Below are the density and mean nearest-neighbour distance of 18 crystals that contain gallium. They come from PBE calculations in VASP. The mean atomic mass is not a calculated result. It follows from the formula.

```
crystal,structure,density (g/cm³),mean atomic mass (u),mean nearest-neighbour distance (Å)
Al2GaSb3,P-3m1,5.6,81.5,2.88
Ga6SbPTe4,C2/m,6.2,90.1,2.77
EuAlGa3,I4mm,6.2,77.6,2.72
Y3Ga9Pt2,Immm,8.1,91.7,2.70
GaIn5As4P2,Cm,5.1,83.8,2.58
Zn3Ga3Pt4,P2/m,11.8,118.6,2.54
AlGa2In3As6,P31m,5.0,80.0,2.54
AlGa5As6,P3m1,4.8,68.8,2.49
AlGa2As3,C222,4.6,65.2,2.48
Ga4BSb3As2,R3m,5.3,80.5,2.45
AlGa3As2P2,Pm,4.2,56.0,2.41
GaNi2,P6_3/mmc,8.7,62.4,2.40
GaCuSeS,P3m1,4.7,61.1,2.35
GaB5P6,Cm,3.3,25.8,2.00
GaAlN2,P3m1,4.6,31.2,1.92
GaIn2BN4,Pm,6.3,45.8,1.82
Al3GaO6,Cm,4.1,24.7,1.81
AlGaInBN4,Pm,5.4,34.8,1.79
```

The largest mean nearest-neighbour distance in the table belongs to Al2GaSb3 (2.88 Å). The smallest mean nearest-neighbour distance belongs to AlGaInBN4 (1.79 Å). A trend links the two properties. When the mean nearest-neighbour distance is larger, the mean atomic mass is usually higher as well. An exception is Al2GaSb3. Its mean nearest-neighbour distance of 2.88 Å is larger than the 2.54 Å of Zn3Ga3Pt4. Its mean atomic mass of 81.5 u is lower than the 118.6 u of Zn3Ga3Pt4.